Calculated density and mean nearest-neighbour distance of crystals of space group P4mm

The table below gives the density and mean nearest-neighbour distance of 10 crystals of space group P4mm. All values come from PET-OMat-S calculations carried out in UPET 0.3.1.

| crystal | density (g/cm³) | mean nearest-neighbour distance (Å) |
|---|---|---|
| Na2Ca2SbAs | 2.72 | 2.98 |
| Sr2SnSbP2 | 4.52 | 2.67 |
| TiTaCuRu | 10.87 | 2.66 |
| CuPtMo2 | 12.55 | 2.65 |
| Co3Ni3Sb2 | 9.72 | 2.61 |
| FeCoPt2 | 15.39 | 2.56 |
| MnCo2Pt | 12.07 | 2.52 |
| CoIr3Si2Ge2 | 12.20 | 2.45 |
| FeBiSO2 | 6.46 | 2.16 |
| BaSrTi2O6 | 5.35 | 2.08 |

Among these crystals, Na2Ca2SbAs has the largest mean nearest-neighbour distance, 2.98 Å, and BaSrTi2O6 the smallest, 2.08 Å. In this table the mean nearest-neighbour distance and the density show no clear relation. For Sr2SnSbP2 the mean nearest-neighbour distance is 2.67 Å, for TiTaCuRu it is 2.66 Å, almost the same. The density, in contrast, differs clearly: 4.52 g/cm³ and 10.87 g/cm³.